Listed below are 7 point defects in crystals that contain carbon together with their density of states near the Fermi level, change in volume per atom and distance to the site's neighbours, each obtained from an r2SCAN calculation in the unnamed plane-wave code.

| crystal | crystal structure | defect | DOS within 0.4 eV of the Fermi level (states/eV per atom) | change in volume (%) | mean distance to neighbours (Å) |
|---|---|---|---|---|---|
| GeSn2C | P-4m2 | Al-doped, cell of 32 atoms | 0.2 | -1.8 | 2.28 |
| Ti6Ga2C | P4/mmm | W-doped, cell of 36 atoms | 0.9 | -0.4 | 2.83 |
| Ti5Al2C3 | R-3m | Sn-doped, cell of 40 atoms | 0.3 | 0.6 | 3.00 |
| Si6SnC | P-42m | Sb-doped, cell of 32 atoms | 0.2 | 2.3 | 2.40 |
| AlMo3C2 | P6_3/mmc | 25% Pb | 0.7 | 2.8 | 3.08 |
| NbC | rock salt | Bi-doped, cell of 32 atoms | 0.3 | 2.9 | 2.35 |
| TaCr3CN3 | P3m1 | Si-doped, cell of 32 atoms | 0.5 | 3.4 | 2.32 |

In this table the change in volume per atom and the density of states near the Fermi level vary without any obvious connection to one another.